Consider the 14 crystals that contain sulfur in the table below, whose formation energies have been obtained from rVV10 calculations run in VASP 6.6.1. The mean atomic mass is simply obtained from the formula of each crystal, not from the calculations.

| crystal | structure | formation energy (eV/atom) | mean atomic mass (u) |
|---|---|---|---|
| Nb2SO3 | Pm | -2.08 | 44 |
| ZrMoS4 | P2/m | -1.12 | 53 |
| NbRuS4 | P-6m2 | -0.72 | 54 |
| Mo2SeS3 | P3m1 | -0.86 | 61 |
| Ge4TeSeSO | Pm | -0.42 | 68 |
| Sb2As2S3 | R-3m | -0.08 | 70 |
| Ti3WTeSe5S2 | P3m1 | -0.84 | 76 |
| Pt2WSnS8 | Cm | -0.45 | 79 |
| TiWTe2S2 | P3m1 | -0.64 | 92 |
| Ge2SnPbSe3S | Cm | -0.40 | 93 |
| Hf2TeS3 | P3m1 | -1.25 | 97 |
| PtGe4Te4S | Cm | -0.12 | 103 |
| Hg2SeS | R-3m | -0.04 | 128 |
| Hg8WSe6S | P3m1 | 0.25 | 143 |

The formation energy is highest for Hg8WSe6S, at 0.25 eV/atom, and lowest for Nb2SO3, at -2.08 eV/atom. The formation energy and the mean atomic mass tend to rise together: where the formation energy is higher, the mean atomic mass is usually higher too. Ge4TeSeSO and Hf2TeS3 go against this tendency. Ge4TeSeSO has the higher formation energy (-0.42 eV/atom against -1.25 eV/atom), yet its mean atomic mass is lower: 68 u against 97 u.